The table below lists the volume per atom, minimum optical phonon frequency and maximum zone-centre phonon frequency without LO shift of 9 crystals of space group Imm2, which we calculate with PBE in CP2K.

```
crystal    volume per atom (Å³)  min. optical phonon at Γ (cm⁻¹)  max. phonon at Γ, no LO shift (cm⁻¹)
ZrSi2Ge2C                19.126                             43.6                                   788
Si5Ge                    20.922                            118.5                                   498
YScGaN3                  12.223                           -230.4                                   562
GaIn2As2P                26.664                             13.6                                   310
In3AsP2                  27.687                             56.6                                   311
AlB2Sb3                  22.126                             69.6                                   546
TiMoN2                    9.944                            241.0                                   611
Al4GaAs5                 23.753                            -93.7                                   356
AlGaInSb3                32.379                            -43.2                                   306
```

The volume per atom is largest for AlGaInSb3, at 32.379 Å³, and smallest for TiMoN2, at 9.944 Å³. The table shows a general tendency for the maximum zone-centre phonon frequency without LO shift to decrease as the volume per atom increases, although not in every case. The tendency does not hold for ZrSi2Ge2C and YScGaN3. With 19.126 Å³ against 12.223 Å³, ZrSi2Ge2C has the larger volume per atom, yet its maximum zone-centre phonon frequency without LO shift is higher: 788 cm⁻¹ against 562 cm⁻¹. The mean volume per atom is 28.910 Å³ among the 3 crystals that contain indium and 18.016 Å³ among the others. With PBE, volumes typically come out slightly above measured values, and densities correspondingly slightly below. A negative value in this table stands for an imaginary frequency, and it indicates that the structure does not remain stable in this form. The calculations do not establish that all of these crystals can be made. Several of them exist only in theory.